**Properties of crystals that contain fluorine: mean nearest-neighbour distance and minimum direct gap**

The table lists the mean nearest-neighbour distance and minimum direct gap of 15 crystals that contain fluorine, as calculated with LDA in CP2K 2026.2.

```
crystal   structure  mean nearest-neighbour distance (Å)  minimum direct gap (eV)
CaF2       fluorite                                2.324                      7.5
Mg3CdF8        Pmmm                                2.000                      4.8
BiOF           Pbcm                                2.364                      2.9
ZrPbS2F2       P4mm                                2.430                      1.7
PbF2       fluorite                                2.508                      4.3
SiGeN2F2       Cmmm                                1.844                      1.9
AgHF2          R-3m                                1.455                      1.0
SnH4N2F2       C2/m                                1.294                      3.5
CaSnI2F2       P4mm                                2.657                      2.1
Mg3CdF8        Cmmm                                1.999                      5.1
Al2InF9      P4/mmm                                1.846                      4.9
MgSiF6       P4/mmm                                1.732                      2.0
Mg3HgF8        Pmmm                                2.006                      2.8
BiSbN2F2       C2/c                                2.099                      1.8
CsBiF4         R-3m                                2.402                      4.4
```

The minimum direct gap and the mean nearest-neighbour distance do not appear to be related in any clear way here. At the top of the range in mean nearest-neighbour distance stands CaSnI2F2 with 2.657 Å. At the bottom stands SnH4N2F2 with 1.294 Å.